# Computed formation energy and band gap of crystals that contain yttrium

The following values are calculated, not measured: formation energy and band gap for 8 crystals that contain yttrium, obtained with PBE in SIESTA 5.4.2.

| crystal | structure | formation energy (eV/atom) | band gap (eV) |
|---|---|---|---|
| LuY3O6 | Cm | -3.665 | 4.2 |
| Y2TaBiO7 | Imma | -2.856 | 2.2 |
| Y2ScAlN4 | I4/mmm | -1.579 | 0.4 |
| Y2MgSnS6 | P-6m2 | -1.347 | 0.0 |
| Y4Bi3Sb | Pm-3m | -1.005 | 0.0 |
| YNbSi2 | Pmn2_1 | -0.714 | 0.0 |
| Y3SiGeF | Pmm2 | -1.266 | 0.0 |
| YAlPd | P-62m | -0.873 | 0.0 |

LuY3O6 shows the lowest formation energy (-3.665 eV/atom), and YNbSi2 the highest (-0.714 eV/atom). On the whole, the band gap runs against the formation energy: where the formation energy is higher, the band gap is usually smaller.